This table holds calculated mean nearest-neighbour distance, elastic constant C13 and Poisson's ratio for 6 crystals of space group P4_2/mnm. The calculations used rigid-ion Morse and were run in LAMMPS 22 Jul 2025.

<table>
<tr><th>crystal</th><th>mean nearest-neighbour distance (Å)</th><th>C13 (GPa)</th><th>Poisson's ratio</th></tr>
<tr><td>TiO2</td><td>1.956</td><td>144.84</td><td>0.26</td></tr>
<tr><td>ZnO</td><td>1.946</td><td>132.66</td><td>0.40</td></tr>
<tr><td>ZrO2</td><td>2.091</td><td>183.06</td><td>0.31</td></tr>
<tr><td>GeO2</td><td>1.896</td><td>184.37</td><td>0.26</td></tr>
<tr><td>SnO2</td><td>2.039</td><td>131.37</td><td>0.27</td></tr>
<tr><td>SiO2</td><td>1.812</td><td>247.63</td><td>0.29</td></tr>
</table>

Along SiO2 0.29, GeO2 0.26, SnO2 0.27, where one element moves down its group, the Poisson's ratio follows no steady trend. In this table, the mean nearest-neighbour distance and the Poisson's ratio show no clear relation.